This table gathers calculated density and density of states near the Fermi level for 13 crystals of three elements. The calculations were done in the unnamed plane-wave code with rVV10.

| crystal | structure | density (g/cm³) | DOS within 0.2 eV of the Fermi level (states/eV per atom) |
|---|---|---|---|
| IrOsS4 | P2/m | 7.71 | 0.904 |
| RePBr | P-6m2 | 8.58 | 0.894 |
| Ru2Br3Cl3 | Amm2 | 4.63 | 0.740 |
| TaMoSe4 | Cm | 7.47 | 0.601 |
| NbWSe4 | P-6m2 | 7.41 | 0.488 |
| MoSnS4 | P2/m | 4.41 | 0.383 |
| ZrWSe4 | P3m1 | 6.87 | 0.363 |
| CuSnO2 | P4/nmm | 5.83 | 0.354 |
| WSnSe4 | P3m1 | 6.98 | 0.326 |
| Pt2MoS6 | C2/m | 6.13 | 0.272 |
| B3SbN4 | Imm2 | 3.17 | 0.210 |
| MgSnS2 | P4/mmm | 3.87 | 0.058 |
| Al2Ge2Se5 | P-3m1 | 4.79 | 0.030 |

The highest density belongs to RePBr (8.58 g/cm³). The lowest density belongs to B3SbN4 (3.17 g/cm³). The density and the density of states near the Fermi level mostly rise together here. WSnSe4 and Ru2Br3Cl3 go against this. Although WSnSe4 has the higher density of the two, 6.98 g/cm³ against 4.63 g/cm³, its density of states near the Fermi level is lower, 0.326 states/eV per atom against 0.740 states/eV per atom.